**Density of states near the Fermi level and work function for a set of films that contain nickel**

The following table gives the calculated density of states near the Fermi level and work function for each of 8 films that contain nickel. All values were obtained with BEEF-vdW in VASP. The crystal structures used here had previously been relaxed with PBEsol.

```
crystal	crystal structure	film	DOS within 0.2 eV of the Fermi level (states/eV per atom)	work function (eV)
CoNi(11-20)	WC type	6.1 Å	1.345	4.64
Ta10CoNiMo8(110)	–	9 Å, Ni at the surface	0.812	4.81
Ni9Si16Ge2(311)	–	15 Å, Ge at the surface	0.203	4.85
Ba3Ni3Br4F14(11-20)	–	11 Å, Br at the surface	0.349	5.20
NiGe(110)	Pnma	7.2 Å	0.557	4.65
Sc5NiAg4(110)	–	9 Å, Ag at the surface	1.028	3.63
Fe3Ni2Pt(100)	Pmma	3.6 Å	0.971	4.89
Sc5NiCu2Ag2(110)	–	9 Å, Cu at the surface	1.013	3.49
```

Among these crystals, Ba3Ni3Br4F14(11-20) has the largest work function and Sc5NiCu2Ag2(110) the smallest. A higher density of states near the Fermi level is generally accompanied by a smaller work function in this table. Consider, as a counterexample, CoNi(11-20) and Sc5NiCu2Ag2(110). The density of states near the Fermi level is 1.345 states/eV per atom for CoNi(11-20) and 1.013 states/eV per atom for Sc5NiCu2Ag2(110), whereas the work function is 4.64 eV and 3.49 eV, so the work function of CoNi(11-20) is larger despite its higher density of states near the Fermi level.